Results on mean nearest-neighbour distance and density for crystals of three elements

This report covers 8 crystals of three elements. Their mean nearest-neighbour distance and density were obtained from MACE-MPA-0+D3(BJ) calculations carried out in MACE 0.3.16 and are given in the following table. Unlike the other columns, the mean atomic mass was not calculated but derived from the formula.

| crystal | structure | mean nearest-neighbour distance (Å) | mean atomic mass (u) | density (g/cm³) |
|---|---|---|---|---|
| W4Se3S5 | Pm | 2.44 | 94 | 8.311 |
| Mg2SnTe3 | Immm | 2.95 | 92 | 5.580 |
| ZrHfS4 | C2/m | 2.54 | 66 | 5.054 |
| Ag3AsO3 | R3c | 2.00 | 64 | 7.623 |
| GaInS2 | P-3m1 | 2.45 | 62 | 4.171 |
| TaSbO5 | I4mm | 1.91 | 55 | 4.836 |
| SrZrO3 | R3c | 2.18 | 45 | 5.304 |
| ScHO2 | P2_1/m | 1.55 | 19 | 3.562 |

- At the upper end of the range, W4Se3S5 reaches a density of 8.311 g/cm³. At the lower end stands ScHO2, with 3.562 g/cm³.
- On the whole, mean atomic mass and density move in the same direction across the table, although individual crystals depart from this.
- One departure from the trend concerns GaInS2 and SrZrO3. With a mean atomic mass of 62 u, GaInS2 lies above SrZrO3 at 45 u, but its density, 4.171 g/cm³, is lower than that of SrZrO3, 5.304 g/cm³.
- The atoms of GaInS2 are heavier than those of SrZrO3. They also occupy more space (24.749 Å³ against 14.204 Å³ per atom), and this accounts for the lower density of GaInS2.